**Computed distance to the site's neighbours and change in volume per atom across antimony-doped crystals**

Below are 9 antimony-doped crystals. For each, the table gives distance to the site's neighbours and change in volume per atom, calculated with r2SCAN in the unnamed code.

| crystal | crystal structure | defect | mean distance to neighbours (Å) | change in volume (%) |
|---|---|---|---|---|
| SnPb3Se4 | Pmn2_1 | Sb-doped, cell of 32 atoms | 3.04 | −0.1 |
| PbO2 | Pbcn | Sb-doped, cell of 24 atoms | 2.02 | −0.6 |
| Si5Ge5C2 | Pm | Sb-doped, cell of 48 atoms | 2.55 | 4.0 |
| Mg2Zn2SiGeS8 | C2/m | Sb-doped, cell of 56 atoms | 2.61 | 1.1 |
| Ca2SiO4 | I4/mmm | Sb-doped, cell of 35 atoms | 2.04 | 7.1 |
| Zr2SN2 | P6_3/mmc | Sb-doped, cell of 40 atoms | 3.08 | 2.2 |
| Sn3PbTe4 | Cmmm | Sb-doped, cell of 32 atoms | 3.10 | −1.0 |
| ZnSnO3 | R3c | Sb-doped, cell of 40 atoms | 2.04 | 1.0 |
| Co3Si | P6_3/mmc | Sb-doped, cell of 24 atoms | 2.52 | 3.5 |

Compare distance to the site's neighbours with change in volume per atom. No clear pattern emerges in this table. By distance to the site's neighbours, Sb-doped PbO2 and Sb-doped Ca2SiO4 are almost equal (2.02 Å and 2.04 Å). By change in volume per atom, they are not: −0.6 % against 7.1 %. The 3 crystals that contain oxygen have a mean distance to the site's neighbours of 2.03 Å. The others average 2.82 Å.